We calculated the work function, density of states near the Fermi level and surface energy of 15 films with (001) faces with PBEsol, using ABINIT, and collected the results in the table.

```
crystal,crystal structure,film,work function (eV),DOS within 0.2 eV of the Fermi level (states/eV per atom),surface energy (J/m²)
WSi2(001),I4/mmm,7.8 Å,4.6,0.621,2.8
TiSi(001),Pnma,5.0 Å,4.4,1.223,2.6
ZrAg(001),P4/nmm,19.6 Å,4.1,0.892,2.5
TaC(001),rock salt,4.4 Å,3.4,0.368,2.0
TiC(001),rock salt,6.4 Å,4.6,0.196,1.9
ZrC(001),rock salt,11.7 Å,4.2,0.176,1.8
TiAl2(001),I4_1/amd,6.0 Å,4.3,0.429,1.8
AuPt3(001),C2/c,9.1 Å,5.8,1.301,1.6
ScN(001),rock salt,11.2 Å,3.6,0.016,1.4
VS(001),Pnma,11.4 Å,4.5,0.863,1.3
Al(001),fcc,18.1 Å,4.2,0.398,1.2
Ag(001),fcc,6.1 Å,4.5,0.341,1.1
PtSn4(001),Ccce,9.6 Å,4.4,0.551,0.8
Li(001),fcc,17.2 Å,3.2,0.516,0.5
CeTe(001),rock salt,12.5 Å,3.1,3.843,0.5
```

There is no clear tendency between work function and density of states near the Fermi level among these crystals. The highest density of states near the Fermi level in the table belongs to CeTe(001) (3.843 states/eV per atom), the lowest to ScN(001) (0.016 states/eV per atom).